For 6 films with (001) faces, band gap, ionisation energy and electron affinity were calculated with r2SCAN+D4 using VASP. The results are listed below. Before the calculations, each structure was relaxed with PBEsol.

| crystal | crystal structure | film | band gap (eV) | ionisation energy (eV) | electron affinity (eV) |
|---|---|---|---|---|---|
| BaCl2(001) | – | 9 Å, Cl at the surface | 6.0 | 7.18 | 1.17 |
| Al2O3(001) | C2/m | 10.9 Å | 3.5 | 6.90 | 3.39 |
| Sr4H7Cl(001) | – | 14 Å, Cl at the surface | 3.7 | 5.85 | 2.12 |
| SiO2(001) | P4_32_12 | 7.0 Å | 4.2 | 8.40 | 4.20 |
| InS(001) | Pnnm | 5.9 Å | 0.9 | 5.63 | 4.70 |
| Cs2KI3(001) | – | 10 Å, Cs at the surface | 4.4 | 4.97 | 0.56 |

- The table shows a tendency for band gap to be smaller where electron affinity is larger.
- BaCl2(001) and Cs2KI3(001) do not fit this pattern. Electron affinity is larger for BaCl2(001) (1.17 eV against 0.56 eV), while its band gap is larger (6.0 eV against 4.4 eV).
- The largest electron affinity in the table belongs to InS(001) at 4.70 eV, the smallest to Cs2KI3(001) at 0.56 eV.